### Crystals that contain carbon: densities of states near the Fermi level

Calculations with PBEsol in FLEUR gave the densities of states near the Fermi level listed here. The table holds 12 crystals that contain carbon. Geometry: relaxed with r2SCAN before the calculations shown here. The mean atomic mass is not a calculated result. It follows from the formula.

| crystal | structure | mean atomic mass (u) | DOS within 0.2 eV of the Fermi level (states/eV per atom) |
|---|---|---|---|
| Li6TeC | P-6m2 | 22.66 | 0.10 |
| Hf5C4N | R-3m | 95.45 | 0.15 |
| ZrHf3CN3 | Amm2 | 85.09 | 0.27 |
| ZrTaCN | R-3m | 74.55 | 0.30 |
| Hf2Nb3C5 | R-3m | 69.58 | 0.31 |
| HfTa2WC4 | R3m | 96.53 | 0.31 |
| HfTa2MoC4 | R3m | 85.55 | 0.33 |
| TiNb4CN4 | C2/m | 48.75 | 0.41 |
| TiTaCN | P-6m2 | 63.71 | 0.68 |
| TiTaWC | P-6m2 | 106.17 | 0.80 |
| Ti5C2N3 | P-6m2 | 30.54 | 0.82 |
| Y2C | R-3m | 63.27 | 0.93 |

Knowing the density of states near the Fermi level of a crystal here does not help to guess its mean atomic mass.